Minimum direct gaps in crystals that contain oxygen, computed values

This table holds the minimum direct gaps of 10 crystals that contain oxygen. The numbers come from vdW-DF calculations run in SIESTA 5.4.2. Before these calculations, the structures were relaxed with a different method, PBE. Note the difference: the mean atomic mass is not computed. It is fixed by the formula.

```
crystal    structure  minimum direct gap (eV)  mean atomic mass (u)
V2Cd2O7         C2/m                      2.7                 39.88
LaTaPb2O6       Amm2                      2.9                 83.03
Ta2AgHO6          R3                      2.4                 56.68
ScNbO4        P2_1/c                      2.3                 33.64
TaPb2BiO6       Amm2                      2.1                 90.03
ZrHfO4            Pc                      3.8                 55.62
NaTa2HO6          R3                      3.7                 48.19
La3NbO7         Cmcm                      3.1                 56.51
AlBiO3           R3m                      3.1                 56.79
NbInO4        P2_1/c                      2.4                 45.29
```

We find no clear link between minimum direct gap and mean atomic mass in this data. The minimum direct gap is largest for ZrHfO4 (3.8 eV) and smallest for TaPb2BiO6 (2.1 eV).